We calculated the elastic constant C11, minimum direct gap, longitudinal speed of sound and bulk modulus of 7 crystals of space group P-6m2 with PBEsol. The calculations were run in the unnamed plane-wave code, and the results are collected in the table below.

| crystal | C11 (GPa) | minimum direct gap (eV) | longitudinal speed of sound (km/s) | bulk modulus (GPa) |
|---|---|---|---|---|
| WN2 | 616 | 1.412 | 7.49 | 378.2 |
| Sc2GaInO6 | 272 | 2.598 | 7.16 | 178.1 |
| Lu2ScAlO6 | 273 | 2.876 | 6.33 | 178.5 |
| LaScO3 | 157 | 1.932 | 6.27 | 116.3 |
| Mg2TeSe | 93 | 1.318 | 4.46 | 55.9 |
| K2ZnCdP2 | 108 | 0.216 | 4.45 | 36.2 |
| BaAs | 67 | 0.676 | 3.37 | 35.5 |

Among these crystals the longitudinal speed of sound is highest for WN2 and lowest for BaAs, with values of 7.49 km/s and 3.37 km/s. The bulk modulus and the longitudinal speed of sound tend to go together here. Where the bulk modulus is higher, the longitudinal speed of sound is mostly higher as well. Lu2ScAlO6 and Sc2GaInO6 show an exception. The bulk modulus is higher for Lu2ScAlO6 (178.5 GPa, against 178.1 GPa for Sc2GaInO6), yet the longitudinal speed of sound of Lu2ScAlO6 is lower: 6.33 km/s against 7.16 km/s. The 3 crystals that contain oxygen have a mean longitudinal speed of sound of 6.59 km/s. For the others the mean is 4.94 km/s.